# Densities of states near the Fermi level of crystals that contain gallium

Here we look at 8 crystals that contain gallium. Their densities of states near the Fermi level, given in the table, come from calculations with r2SCAN+rVV10 carried out in VASP 6.6.1. Before these calculations, the structures were relaxed with PBEsol, a different method. Note that the column for the mean atomic mass comes from the formula alone and not from the calculations.

```
crystal,structure,DOS within 0.2 eV of the Fermi level (states/eV per atom),mean atomic mass (u)
GaTlSb2,P4/mmm,0.5,129.4
Zn3Ga2Pt3,Pmm2,0.3,115.1
MnGaAgPt,F-43m,0.4,106.9
Ga4In,P4/nbm,0.4,78.7
TiGa3,I4/mmm,0.3,64.3
Li2Ga2InAs,P3m1,0.2,57.2
AlGaAsN,P3m1,0.1,46.4
AlGaS3,Imma,0.1,38.6
```

There is a general tendency for the density of states near the Fermi level to be higher in crystals whose mean atomic mass is higher, even if not every pair follows it. One exception is Zn3Ga2Pt3 compared with Ga4In. Its mean atomic mass of 115.1 u exceeds the 78.7 u of Ga4In, while its density of states near the Fermi level of 0.3 states/eV per atom is lower than the 0.4 states/eV per atom of Ga4In.

Calculations of this kind do not show whether all of these crystals can actually be made, and some of them exist only on paper.